This table holds elastic constant C13, shear modulus and elastic constant C33 for 9 crystals of space group P-6m2, all calculated in SIESTA 5.4.2 at the PBEsol level.

<table>
<tr><th>crystal</th><th>C13 (GPa)</th><th>shear modulus (GPa)</th><th>C33 (GPa)</th></tr>
<tr><td>TiMoN2</td><td>147</td><td>225</td><td>779</td></tr>
<tr><td>HfMoN2</td><td>174</td><td>194</td><td>662</td></tr>
<tr><td>AlGaIn2O6</td><td>131</td><td>80</td><td>290</td></tr>
<tr><td>MgZnNF</td><td>57</td><td>38</td><td>230</td></tr>
<tr><td>Mg2TeSe</td><td>29</td><td>25</td><td>113</td></tr>
<tr><td>Ba3SeS2</td><td>28</td><td>23</td><td>86</td></tr>
<tr><td>Sr3Te2Se</td><td>25</td><td>22</td><td>85</td></tr>
<tr><td>RbBa2PCl2</td><td>14</td><td>12</td><td>52</td></tr>
<tr><td>BaPbP</td><td>21</td><td>9</td><td>45</td></tr>
</table>

- The highest shear modulus in the table belongs to TiMoN2 (225 GPa), the lowest to BaPbP (9 GPa).
- Ordering by shear modulus and ordering by elastic constant C33 give the same sequence, without exception.
- The 3 crystals that contain nitrogen have a mean shear modulus of 152 GPa. The others average 28 GPa.